The following table gathers calculated densities of states at the Fermi level for 12 crystals that contain ruthenium. The calculations were performed in the unnamed plane-wave code at the r2SCAN level. The crystal structures had previously been relaxed with PBE. The mean atomic mass is not a result of the calculations but follows directly from the chemical formula.

```
crystal            structure  DOS at the Fermi level (states/eV per atom)  mean atomic mass (u)
NiRuGe2                 P2_1                                        0.131                  76.3
Ba2TiRuO6             P4/mmm                                        0.133                  52.0
Ru2O3                   C2/c                                        0.186                  50.0
Al2GaPtRu2              Cmmm                                        0.201                  86.8
Ca2TiRuO6              Fm-3m                                        0.207                  32.5
Sr2TiRuO6               I4/m                                        0.221                  42.0
Ba2TiRuO6              Fm-3m                                        0.223                  52.0
TiRuPb2O6              Fm-3m                                        0.238                  65.9
Sr2ZrRuO6             P4/mmm                                        0.243                  46.4
TiRuPb2O6               I4/m                                        0.251                  65.9
RuPbO3      cubic perovskite                                        0.252                  71.3
Sr2ZrRuO6               I4/m                                        0.288                  46.4
```

- No evident connection between the mean atomic mass and the density of states at the Fermi level emerges from these values.
- The extremes of density of states at the Fermi level are found in Sr2ZrRuO6 (I4/m) (0.288 states/eV per atom) and NiRuGe2 (0.131 states/eV per atom).
- A mean density of states at the Fermi level of 0.251 states/eV per atom is found for the 3 crystals that contain strontium, and one of 0.202 states/eV per atom for the remaining crystals.